Results for crystals that contain tungsten: density, formation energy, Young's modulus and mean nearest-neighbour distance

The table lists the calculated density, formation energy, Young's modulus and mean nearest-neighbour distance of 14 crystals that contain tungsten. All values were obtained with PET-OMat-S in UPET 0.3.1.

| crystal | structure | density (g/cm³) | formation energy (eV/atom) | Young's modulus (GPa) | mean nearest-neighbour distance (Å) |
|---|---|---|---|---|---|
| CrGa8W | C2/m | 8.477 | 0.09 | 98.8 | 2.64 |
| NbW2C3 | P-6m2 | 10.936 | -0.05 | 203.5 | 2.11 |
| TaWN | R3m | 16.388 | -0.43 | 191.8 | 2.18 |
| ZrWMo2Si4 | Pmm2 | 7.569 | -0.24 | 169.4 | 2.53 |
| TaW | CsCl type | 17.733 | -0.09 | 180.9 | 2.81 |
| V2WMo | Heusler | 10.872 | -0.09 | 142.9 | 2.67 |
| PdWGe2 | P2_1 | 11.428 | -0.07 | 158.1 | 2.57 |
| TaNbWSi6 | P2 | 8.052 | -0.43 | 326.0 | 2.57 |
| NiPtW2 | Pmm2 | 17.669 | -0.09 | 262.3 | 2.71 |
| Co3IrW2 | R-3m | 15.782 | 0.02 | 312.3 | 2.51 |
| Ga5PtW2 | P4/mmm | 12.006 | 0.13 | 120.4 | 2.72 |
| W3MoN4 | P-6m2 | 14.162 | -0.26 | 354.0 | 2.20 |
| WMo7N8 | C2/m | 9.934 | -0.45 | 509.3 | 2.17 |
| CrWP2 | P3m1 | 9.122 | -0.44 | 318.1 | 2.38 |

- With 509.3 GPa, WMo7N8 has the highest Young's modulus of all crystals in the table, whereas the Young's modulus of CrGa8W is lowest, at 98.8 GPa.
- In general, a higher formation energy is accompanied by a lower Young's modulus.
- One deviation from the trend is found when Co3IrW2 is compared with ZrWMo2Si4: with a higher formation energy (0.02 eV/atom against -0.24 eV/atom), Co3IrW2 nevertheless has a Young's modulus that is higher (312.3 GPa against 169.4 GPa).
- NbW2C3 and V2WMo constitute a further exception. The formation energy of NbW2C3 (-0.05 eV/atom) is higher than that of V2WMo (-0.09 eV/atom), but its Young's modulus (203.5 GPa) is higher than that of V2WMo (142.9 GPa).
- A mean Young's modulus of 351.7 GPa is obtained for the 3 crystals that contain nitrogen, compared with 208.4 GPa for the rest.